The table below lists the maximum atomic spin moment and volume per atom of 14 crystals that contain sulfur, all calculated with rev-vdW-DF2 in VASP.

| crystal | max. spin moment of an atom (μB) | volume per atom (Å³) |
|---|---|---|
| VWS4 (P-6m2) | 0.67 | 17.516 |
| VS2 (P6_3/mmc) | 0.70 | 17.042 |
| ReSnSeS3 (P3m1) | 0.80 | 21.268 |
| ZrVSe2S2 (P-3m1) | 1.09 | 21.166 |
| Zr2TiVS8 (P-3m1) | 1.10 | 20.148 |
| VSn2SeS5 (P3m1) | 1.17 | 21.700 |
| VSn3SeS7 (P3m1) | 1.24 | 22.151 |
| CoSbSO2 (Pmm2) | 1.65 | 14.526 |
| CrPtTeS (R3m) | 2.56 | 22.024 |
| HfCrTe2S2 (P2/m) | 2.60 | 23.244 |
| MnS2 (Fd-3m) | 2.76 | 17.448 |
| Mn2TeSeS2 (P2/m) | 2.79 | 19.871 |
| MnFeP2S6 (C2) | 3.86 | 18.984 |
| MnGeSeS (Pm) | 4.28 | 19.829 |

No clear relation between the maximum atomic spin moment and the volume per atom was seen in this table.